### Table of band gap and effective hole mass for crystals of space group P1

I ran PBE+D3 calculations in GPAW 26.7.0 for 6 crystals of space group P1, and the table collects the resulting band gap and effective hole mass. For the structures themselves, a relaxation with PBEsol was done first, and these calculations start from it. The mean atomic mass in the table is not a calculated result. It follows directly from the formula.

```
crystal       mean atomic mass (u)  band gap (eV)  hole mass (mₑ)
GaIn5As2P4                    76.5           0.48            0.11
Li4Ge3SnN4O4                  30.3           2.86            0.88
Mg3Zn2CdO6                    34.3           1.65            0.94
Ga5InAs2P4                    61.4           1.02            0.21
Mg4ZnCdO6                     30.9           2.01            1.15
Li4GeSn3N4O4                  36.0           1.95            0.83
```

Crystals with a larger effective hole mass tend to have a lower mean atomic mass, though this is a tendency rather than a strict rule. The trend does not hold everywhere. Mg3Zn2CdO6 has a larger effective hole mass than Li4Ge3SnN4O4 (0.94 mₑ vs. 0.88 mₑ), and still its mean atomic mass (34.3 u) is higher than that of Li4Ge3SnN4O4 (30.3 u). Mg4ZnCdO6 has the largest effective hole mass, at 1.15 mₑ, while GaIn5As2P4 has the smallest, at 0.11 mₑ.